# Crystals of space group P-4m2 that contain arsenic and their elastic constant C11, linear thermal expansion coefficient at 300 K and Debye temperature

We report the elastic constant C11, linear thermal expansion coefficient at 300 K and Debye temperature of 7 crystals of space group P-4m2 that contain arsenic. The values were obtained from PET-OMAD-S calculations in UPET 0.3.1. The calculations do not provide the mean atomic mass. It is obtained from the formula of each crystal.

| crystal | C11 (GPa) | linear thermal expansion at 300 K (×10⁻⁶/K) | mean atomic mass (u) | elastic Debye temperature (K) |
|---|---|---|---|---|
| Al4AsP3 | 141.88 | 3.18 | 34.5 | 465.45 |
| Ga4AsP3 | 140.44 | 5.38 | 55.8 | 374.58 |
| GaAl3As4 | 123.18 | 4.50 | 56.3 | 348.85 |
| Ga3AlAs4 | 121.10 | 5.81 | 67.0 | 320.63 |
| In4AsP3 | 109.23 | 4.54 | 78.4 | 273.95 |
| AlIn3As4 | 95.54 | 6.40 | 83.9 | 247.92 |
| GaIn3As4 | 92.73 | 7.55 | 89.2 | 239.02 |

The highest elastic constant C11 in the table belongs to Al4AsP3, at 141.88 GPa, and the lowest elastic constant C11 to GaIn3As4, at 92.73 GPa. Sorted by Debye temperature, the crystals fall in exactly the same order as when sorted by elastic constant C11.